# Formation energy and volume per atom of crystals that contain neodymium

This exercise uses 18 crystals that contain neodymium. Their formation energy and volume per atom come from calculations with PBE in VASP 6.6.1.

\begin{tabular}{lrrr}
\hline
crystal & structure & formation energy (eV/atom) & volume per atom (Å³) \\
\hline
Nd6Hf3Cr4Ni & P6\_3/mmc & 0.343 & 23.2 \\
NdSmFe17 & R3m & 0.034 & 13.8 \\
Nd4MnCd & F-43m & -0.025 & 29.0 \\
NdCo2SnPb & P4/nmm & -0.139 & 20.8 \\
NdMg4Ni & Cmmm & -0.148 & 22.3 \\
NdCr4Al8 & I4/mmm & -0.193 & 15.8 \\
NdCr2BAs & Cmcm & -0.254 & 15.6 \\
Nd3Mn4Ga4 & I-43m & -0.258 & 20.3 \\
Nd11Mn4In9 & Cmmm & -0.278 & 26.8 \\
Nd2Mn3Ga9 & Cmcm & -0.337 & 17.6 \\
Nd5Mg2In2Ni2 & Pbam & -0.357 & 25.8 \\
Nd6Al4Ni13 & Im-3m & -0.441 & 16.7 \\
Nd11In9Ni4 & Cmmm & -0.494 & 26.0 \\
NdMnB4 & Pbam & -0.507 & 10.2 \\
NdAl4Co & Pmma & -0.514 & 17.8 \\
Nd2Mn3FeSi4 & P-4m2 & -0.575 & 16.3 \\
Nd2Ni7P4 & Pmn2\_1 & -0.856 & 13.9 \\
NdCrSe3 & Pnma & -1.498 & 22.0 \\
\hline
\end{tabular}

Of all the crystals, Nd4MnCd has the largest volume per atom. It is 29.0 Å³. At the other end stands NdMnB4, with 10.2 Å³. There is no clear connection between the volume per atom and the formation energy in these data.

3 crystals in the table contain indium. Their mean volume per atom is 26.2 Å³. The other crystals have a mean volume per atom of 18.4 Å³. Compare NdMg4Ni with NdCrSe3. The volume per atom is almost equal, 22.3 Å³ and 22.0 Å³. But the formation energy is −0.148 eV/atom for NdMg4Ni and −1.498 eV/atom for NdCrSe3.